### Density of states near the Fermi level and maximum shift of a host atom in a set of point defects in crystals that contain niobium

The table covers 8 point defects in crystals that contain niobium. Its columns give the density of states near the Fermi level and maximum shift of a host atom, computed with PBEsol in the unnamed code.

| crystal | crystal structure | defect | DOS within 0.4 eV of the Fermi level (states/eV per atom) | max. shift of a host atom (Å) |
|---|---|---|---|---|
| Ta6Nb | R-3 | Ta-on-Nb antisite, cell of 35 atoms | 1.3 | 0.02 |
| TaNbCo6 | P-6m2 | H interstitial, cell of 25 atoms | 1.0 | 0.03 |
| TaNbW2 | P2/m | Nb-on-W antisite, cell of 32 atoms | 0.7 | 0.03 |
| NbAlCo2 | Heusler | Al-on-Nb antisite, cell of 32 atoms | 0.5 | 0.02 |
| Sr3NbAl2O9 | P-3m1 | Sr vacancy (site 2 of 2), cell of 44 atoms | 0.5 | 0.09 |
| Nb8As3P5 | Cm | P-on-Nb antisite (site 7 of 8), cell of 32 atoms | 0.4 | 0.10 |
| Hf3Nb5N8 | Pmm2 | N vacancy (site 3 of 4), cell of 31 atoms | 0.3 | 0.03 |
| Ta2NbN3 | P3 | Nb vacancy (6-fold site), cell of 35 atoms | 0.2 | 0.10 |

Crystals with a higher density of states near the Fermi level tend to have a smaller maximum shift of a host atom. The rule is not strict. Compare the H interstitial in TaNbCo6 and the Al-on-Nb antisite in NbAlCo2. The H interstitial in TaNbCo6 has the higher density of states near the Fermi level, 1.0 states/eV per atom against 0.5 states/eV per atom. But its maximum shift of a host atom, 0.03 Å, is larger than the 0.02 Å of the Al-on-Nb antisite in NbAlCo2. Split the table in two. The 4 crystals that contain tantalum have a mean density of states near the Fermi level of 0.8 states/eV per atom. The others have a mean of 0.4 states/eV per atom.